Here you find calculated maximum gap near the Fermi level and substitution energy for 9 point defects in crystals that contain carbon. The method is r2SCAN, and the program is VASP.

\begin{tabular}{lrrrr}
\hline
crystal & crystal structure & defect & max. gap near the Fermi level (eV) & substitution energy (eV) \\
\hline
Sc4C3 & I-43d & As-doped, cell of 28 atoms & 0.45 & 0.05 \\
Si5Ge2SnC4 & R3 & As-doped, cell of 24 atoms & 0.57 & -0.19 \\
SiC & P6\_3mc & Mo-doped, cell of 48 atoms & 0.94 & 3.99 \\
MnCN2 & R-3m & S-doped, cell of 32 atoms & 1.48 & 3.01 \\
GeC & zinc blende & Al-doped, cell of 32 atoms & 1.92 & -0.01 \\
CdCN2 & R-3m & Ge-doped, cell of 64 atoms & 2.03 & 3.19 \\
MgCN2 & R-3m & Ge-doped, cell of 64 atoms & 2.27 & 6.88 \\
CuBC4N4 & P-43m & Ag-doped, cell of 40 atoms & 3.43 & 1.02 \\
CN & Pnnm & B-doped, cell of 32 atoms & 3.61 & -1.95 \\
\hline
\end{tabular}

The substitution energy is highest for Ge-doped MgCN2 (6.88 eV) and lowest for B-doped CN (-1.95 eV). Knowing the maximum gap near the Fermi level of a crystal in this table does not help you guess its substitution energy.

Each defect is neutral. Its energy counts atoms that are exchanged with the pure elements.